The table lists the mean nearest-neighbour distance, density and bulk modulus of 6 crystals of space group R32, calculated with r2SCAN in the unnamed plane-wave code.

<table>
<tr><th>crystal</th><th>mean nearest-neighbour distance (Å)</th><th>density (g/cm³)</th><th>bulk modulus (GPa)</th></tr>
<tr><td>TaMo2N3</td><td>2.188</td><td>11.1</td><td>363.1</td></tr>
<tr><td>TaNb2C3</td><td>2.263</td><td>9.6</td><td>286.9</td></tr>
<tr><td>GaInO3</td><td>2.026</td><td>6.9</td><td>202.0</td></tr>
<tr><td>GaInS3</td><td>2.484</td><td>4.6</td><td>89.1</td></tr>
<tr><td>GaInSe3</td><td>2.622</td><td>5.9</td><td>70.2</td></tr>
<tr><td>GaInTe3</td><td>2.855</td><td>6.2</td><td>50.0</td></tr>
</table>

The bulk modulus ranges from 50.0 GPa for GaInTe3 to 363.1 GPa for TaMo2N3. Crystals with a higher bulk modulus tend to have a smaller mean nearest-neighbour distance, though not without exception. TaMo2N3 and GaInO3 go against this tendency: TaMo2N3 has the higher bulk modulus of the two (363.1 GPa against 202.0 GPa), yet its mean nearest-neighbour distance, 2.188 Å, is larger than that of GaInO3, 2.026 Å.